The following table summarizes the volume per atom and formation energy of 6 crystals that contain silicon, as calculated with GPAW 26.7.0 at the r2SCAN level.

| crystal | structure | volume per atom (Å³) | formation energy (eV/atom) |
|---|---|---|---|
| NbW3Si8 | Immm | 13.740 | −0.33 |
| Ta4V6SiPb | P-3m1 | 15.624 | −0.12 |
| Si4Ge3C | P-43m | 18.143 | 0.22 |
| SiBi7 | Pm-3m | 32.470 | 0.26 |
| WSi2 | fluorite | 16.810 | 0.60 |
| SiPb2C | P-4m2 | 24.059 | 1.01 |

Of all entries, SiBi7 shows the largest volume per atom (32.470 Å³) and NbW3Si8 the smallest (13.740 Å³). Crystals with a larger volume per atom tend to have a higher formation energy as well. This tendency does not hold for Si4Ge3C and WSi2. Although Si4Ge3C has the larger volume per atom of the two (18.143 Å³ against 16.810 Å³), its formation energy, 0.22 eV/atom, is lower than that of WSi2, 0.60 eV/atom.